Here you will find calculated values of the defect formation energy, maximum shift of a host atom and outward shift of the neighbours for 16 point defects in crystals that contain lithium. The calculations were done with MACE-MPA-0 in MACE 0.3.16.

| crystal | crystal structure | defect | defect formation energy (eV) | max. shift of a host atom (Å) | mean outward shift of neighbours (Å) |
|---|---|---|---|---|---|
| LiMgBi | half-Heusler | Li-on-Mg antisite, cell of 24 atoms | -0.4 | 0.05 | -0.04 |
| Li | R-3m | Li vacancy (site 1 of 2), cell of 47 atoms | 0.6 | 0.07 | -0.03 |
| LiMg | Amm2 | Mg vacancy, −1.5% biaxial strain in the (10-10) plane, cell of 31 atoms | 0.8 | 0.08 | -0.03 |
| LiInO | P4/mmm | In-on-Li antisite, −1.5% biaxial strain in the (001) plane, cell of 24 atoms | 1.7 | 0.10 | 0.06 |
| LiInTe2 | I-42d | Te-on-In antisite, cell of 32 atoms | 1.9 | 0.15 | 0.15 |
| LiNi2P2 | I4/mmm | P vacancy, cell of 24 atoms | 2.0 | 0.16 | 0.05 |
| LiO | P6_3/mmc | Li vacancy (site 2 of 2), cell of 31 atoms | -0.1 | 0.21 | 0.03 |
| Li3Pb | Fm-3m | Pb vacancy, cell of 31 atoms | 1.2 | 0.23 | 0.01 |
| Li3Ti8O16 | P-4m2 | O vacancy (site 2 of 4), cell of 26 atoms | 5.4 | 0.23 | 0.20 |
| Li6MgCl8 | Fm-3m | Cl vacancy (5-fold site), cell of 29 atoms | 3.3 | 0.26 | 0.22 |
| NaLiS2 | P3m1 | S-on-Li antisite (site 2 of 4), cell of 48 atoms | 3.2 | 0.28 | 0.10 |
| Li2TiSiO5 | P4/nmm | Li-on-Ti antisite, cell of 36 atoms | 9.5 | 0.33 | 0.33 |
| Li3Sb | Cu3Au type | Li-on-Sb antisite, cell of 32 atoms | -0.9 | 0.37 | 0.29 |
| RbLi6BiO6 | R-3m | O vacancy, cell of 27 atoms | 2.8 | 0.40 | 0.25 |
| Li2TaSbO6 | R3 | Sb vacancy, cell of 39 atoms | 11.7 | 0.51 | 0.25 |
| Na3LiAl4O8 | C2 | Al vacancy (site 1 of 3), cell of 31 atoms | 12.2 | 0.54 | 0.37 |

The Al vacancy in Na3LiAl4O8 has the largest maximum shift of a host atom in this set, 0.54 Å, while the Li-on-Mg antisite in LiMgBi has the smallest, 0.05 Å. Looking at the outward shift of the neighbours and the maximum shift of a host atom side by side, the two tend to rise together. The Te-on-In antisite in LiInTe2 and the Pb vacancy in Li3Pb go against this tendency. The outward shift of the neighbours of the Te-on-In antisite in LiInTe2 (0.15 Å) is larger than that of the Pb vacancy in Li3Pb (0.01 Å), yet its maximum shift of a host atom (0.15 Å) is smaller than the maximum shift of a host atom of the Pb vacancy in Li3Pb (0.23 Å). Averaged over the 7 crystals that contain oxygen, the maximum shift of a host atom is 0.33 Å. For the remaining crystals the mean is 0.18 Å.